**Crystals with the Heusler structure: net spin moment per atom and lattice parameter a**

Shown below are 15 crystals with the Heusler structure with their net spin moment per atom and lattice parameter a. All values were calculated with PBEsol using VASP 6.6.1.

```
crystal  net moment per atom (μB)  a (Å)
CaHoPd2                     0.911   6.92
TbGaAg2                     1.484   6.74
MnPd2Sn                     1.030   6.32
MnInPd2                     1.050   6.31
AgPd2Ru                     0.646   6.23
NiPt2Ru                     0.445   6.05
CdNi2Ru                     0.527   5.97
MnNi2Sn                     0.985   5.96
MnRu2Ge                     0.760   5.93
InFeCo2                     1.271   5.88
Ni2CuAg                     0.097   5.80
GaFeCo2                     1.246   5.64
AlFeCo2                     1.233   5.62
MnFe2Ge                     0.753   5.62
MnAlRu2                     0.000   4.18
```

The net spin moment per atom ranges from 0.000 μB for MnAlRu2 to 1.484 μB for TbGaAg2. No consistent pattern links the lattice parameter a to the net spin moment per atom in these data. For CdNi2Ru the lattice parameter a is 5.97 Å and for InFeCo2 it is 5.88 Å, almost the same. Their net spin moment per atom, at 0.527 μB and 1.271 μB, is clearly different.